The table lists surface energy and work function for 19 films with (110) faces. All values were calculated with PBEsol in Quantum ESPRESSO.

```
crystal        crystal structure    film  surface energy (J/m²)  work function (eV)
W3Mo4(110)                  C2/m   4.3 Å                    3.4                 4.5
V2ZnAl(110)               P4/mmm   9.1 Å                    2.1                 4.2
CuSn4(110)                  Ccce   5.5 Å                    0.5                 4.3
Al(110)                      fcc   9.9 Å                    1.2                 4.0
ZrHfC2(110)               P4/mmm   4.6 Å                    2.0                 3.1
InPd(110)              CsCl type   9.2 Å                    0.9                 4.6
TaNbRu2(110)              P4/mmm   6.4 Å                    2.7                 4.6
TiAlNiRu(110)               P4mm   6.4 Å                    2.1                 4.7
WB(110)                 I4_1/amd   6.6 Å                    2.7                 4.7
Al2Cu(110)          antifluorite   6.1 Å                    1.5                 4.5
Ti(110)                      fcc  22.9 Å                    2.1                 3.4
FeSi2(110)              fluorite   9.4 Å                    1.8                 4.9
MnAu2(110)                I4/mmm  11.8 Å                    1.2                 4.9
NbC(110)             zinc blende   6.8 Å                    2.2                 4.0
Cu(110)                      fcc   5.0 Å                    1.9                 4.6
TaNb3(110)                 Fm-3m   6.9 Å                    2.4                 4.8
BeCo(110)              CsCl type  10.9 Å                    3.1                 5.1
TiAlCoCu(110)               P4mm   9.9 Å                    1.9                 4.3
MnNiSb(110)         half-Heusler   8.2 Å                    1.4                 4.4
```

3.4 J/m² for W3Mo4(110) is the highest surface energy listed. The lowest is 0.5 J/m², for CuSn4(110). In this table, work function and surface energy show no clear relation.